Here we look at 7 films with (0001) faces. For each one, the density of states near the Fermi level and mean nearest-neighbour distance were computed with PBE, using GPAW, and the results are collected in the table.

| crystal | crystal structure | film | DOS within 0.2 eV of the Fermi level (states/eV per atom) | mean nearest-neighbour distance (Å) |
|---|---|---|---|---|
| TaWSi4(0001) | – | 9 Å, W at the surface | 0.59 | 2.5523 |
| Cu(0001) | P6_3/mmc | 14.7 Å | 0.34 | 2.5629 |
| Ti(0001) | hcp | 11.5 Å | 1.54 | 2.7926 |
| PdPt3Bi8(0001) | R-3 | 3.9 Å | 0.27 | 2.9344 |
| Sc(0001) | hcp | 5.2 Å | 3.00 | 3.0434 |
| Pb(0001) | hcp | 17.9 Å | 0.53 | 3.4637 |
| Rb(0001) | – | 8 Å, Rb at the surface | 0.77 | 4.6749 |

Start by finding the ends of the range. Sc(0001) has the highest density of states near the Fermi level in the table, 3.00 states/eV per atom, and PdPt3Bi8(0001) has the lowest density of states near the Fermi level, 0.27 states/eV per atom. For density of states near the Fermi level and mean nearest-neighbour distance, this table shows no clear relation.